Films with (11-20) faces: calculated minimum direct gap, electron affinity, surface energy and mean nearest-neighbour distance

The minimum direct gap, electron affinity, surface energy and mean nearest-neighbour distance of 13 films with (11-20) faces are listed below. They were computed with GPAW, using PBE.

| crystal | crystal structure | film | minimum direct gap (eV) | electron affinity (eV) | surface energy (J/m²) | mean nearest-neighbour distance (Å) |
|---|---|---|---|---|---|---|
| ZnGeN2(11-20) | P3m1 | 4.8 Å | 0.46 | 5.153 | 1.209 | 1.860 |
| HgAs2O6(11-20) | P-31m | 7.4 Å | 2.22 | 5.054 | 0.431 | 1.843 |
| AlIn2As3(11-20) | P3m1 | 6.4 Å | 0.76 | 4.556 | 0.531 | 2.563 |
| Ga3AlAs4(11-20) | P3m1 | 6.1 Å | 0.93 | 4.440 | 0.559 | 2.470 |
| ZnSiAsP(11-20) | R3m | 3.9 Å | 0.62 | 4.379 | 0.389 | 2.256 |
| SiC(11-20) | P-6m2 | 6.2 Å | 0.90 | 4.355 | 1.751 | 1.681 |
| AlInAsP(11-20) | R3m | 8.2 Å | 1.49 | 3.948 | 0.530 | 2.451 |
| GeSnSe2(11-20) | R3m | 8.2 Å | 0.97 | 3.942 | 0.167 | 2.651 |
| GaSb(11-20) | wurtzite | 8.8 Å | 1.16 | 3.833 | 0.381 | 2.663 |
| InAs(11-20) | wurtzite | 4.4 Å | 1.80 | 3.497 | 0.340 | 2.616 |
| PbClF(11-20) | P6_3/mmc | 8.5 Å | 3.84 | 3.000 | 0.163 | 2.511 |
| YBiO3(11-20) | P3m1 | 3.8 Å | 3.52 | 2.091 | 0.442 | 2.149 |
| K2BrCl(11-20) | R-3m | 9.2 Å | 4.00 | 1.666 | 0.226 | 3.122 |

Most crystals with a larger electron affinity have a smaller minimum direct gap. The rule is not strict. HgAs2O6(11-20) and SiC(11-20) go against this tendency. The electron affinity of HgAs2O6(11-20) is larger, 5.054 eV against 4.355 eV. Yet its minimum direct gap is larger, 2.22 eV against 0.90 eV. Of all crystals in the table, ZnGeN2(11-20) has the largest electron affinity, at 5.153 eV. The smallest electron affinity belongs to K2BrCl(11-20), at 1.666 eV.